So we have 7 crystals of space group C2/m. For each, the table shows the minimum optical phonon frequency, maximum zone-centre phonon frequency without LO shift, volume per atom and band gap, calculated with PBE+D3(BJ). The code was VASP.

```
crystal	min. optical phonon at Γ (cm⁻¹)	max. phonon at Γ, no LO shift (cm⁻¹)	volume per atom (Å³)	band gap (eV)
TiSnS4	-91.1	352	20.44	0.000
AsPS3	-51.3	436	19.45	0.532
Bi2Sb2Te5Se	34.8	161	31.74	0.000
GaAgBr4	41.5	228	26.81	1.027
As2Te3	47.4	191	27.41	0.152
Mg2CdCl6	49.3	348	23.09	4.173
AlCl3	113.8	441	22.30	5.140
```

Now compare the band gap with the minimum optical phonon frequency. A larger band gap mostly comes with a higher minimum optical phonon frequency. Here's an exception. The band gap of AsPS3, 0.532 eV, is larger than the 0.000 eV of Bi2Sb2Te5Se. Even so, the minimum optical phonon frequency of AsPS3 is lower: -51.3 cm⁻¹, where Bi2Sb2Te5Se has 34.8 cm⁻¹.

Let's read the phonon table. Any frequency below zero is an imaginary frequency. When one shows up, this form of the structure is not stable.